# Volume per atom and density in crystals of the Cu3Au type

Calculations with PBE in the unnamed plane-wave code gave the volume per atom and density of 19 crystals of the Cu3Au type. The table shows the results. The mean atomic mass is set by the formula of each crystal. The calculations do not affect it.

```
crystal	volume per atom (Å³)	density (g/cm³)	mean atomic mass (u)
Sn3Cl	27.4	5.9	98
Sc3H	20.4	2.8	34
AlP3	15.1	3.3	30
Cs3Al	66.0	2.7	106
Sn3As	25.9	6.9	108
Hf3H	19.0	11.7	134
Cs3Hf	63.9	3.8	144
Ru3Se	14.5	11.0	96
CdBr3	27.0	5.4	88
Al3H	14.8	2.3	20
Nb3Sn	18.9	8.7	99
BeC3	6.8	2.7	11
BeBr3	24.2	4.3	62
Hf3O	18.7	12.2	138
Si3Sn	18.6	4.5	51
RePb3	25.2	13.3	202
RbBi3	34.1	8.7	178
CaTa3	20.5	11.8	146
PdSb3	24.0	8.1	118
```

The mean atomic mass tends to follow the density. When the density is higher, the mean atomic mass is mostly higher. An exception is Ru3Se. Its density of 11.0 g/cm³ is higher than the 3.8 g/cm³ of Cs3Hf. Its mean atomic mass of 96 u is lower than the 144 u of Cs3Hf. The volume per atom of Cs3Hf is 63.9 Å³, against 14.5 Å³ for Ru3Se. This explains why Cs3Hf is the less dense of the two, even with its heavier atoms. This is not the only exception. For Si3Sn and Cs3Al, the density is 4.5 g/cm³ and 2.7 g/cm³, so Si3Sn has the higher density. The mean atomic mass is 51 u for Si3Sn and 106 u for Cs3Al, so the mean atomic mass of Si3Sn is lower. Cs3Al has heavier atoms, yet it is less dense than Si3Sn. Its atoms take up more room, at 66.0 Å³ against 18.6 Å³. That accounts for the difference. The density ranges from 2.3 g/cm³ for Al3H to 13.3 g/cm³ for RePb3.